Calculated density and degree of spin polarisation near the Fermi level of crystals of space group P-4m2

What follows is a table of 11 crystals of space group P-4m2. The density and degree of spin polarisation near the Fermi level given for each were calculated in VASP 6.6.1 with PBE.

```
crystal     density (g/cm³)  degree of spin polarisation (%)
Li2VTe2                3.98                            100.0
RbMnCuN2               4.60                             86.6
Li2VS2                 2.31                             85.6
RbVCuN2                4.58                             73.9
Fe2Co3Au3             13.15                             64.6
Co2PCl                 5.14                             63.3
Mn2Co3Pd3              9.37                             42.7
La3V3Tl2C2             7.80                             29.1
Ti2Co3Rh3              9.34                             23.0
Mn2Co3Pt3             13.63                              7.6
Mn3Co3Pt2             11.68                              7.4
```

Of all the crystals in the table, Li2VTe2 has the highest degree of spin polarisation near the Fermi level, 100.0 %, and Mn3Co3Pt2 the lowest, 7.4 %. As a broad tendency, the crystals with the higher degree of spin polarisation near the Fermi level are those with the lower density, but the tendency admits exceptions. Exceptions exist, and Fe2Co3Au3 and La3V3Tl2C2 provide one. Although Fe2Co3Au3 has the higher degree of spin polarisation near the Fermi level of the two, 64.6 % against 29.1 %, its density of 13.15 g/cm³ is higher than that of La3V3Tl2C2, 7.80 g/cm³. Averaged over the 6 crystals that contain cobalt, the degree of spin polarisation near the Fermi level comes to 34.8 %, compared with 75.0 % for the rest.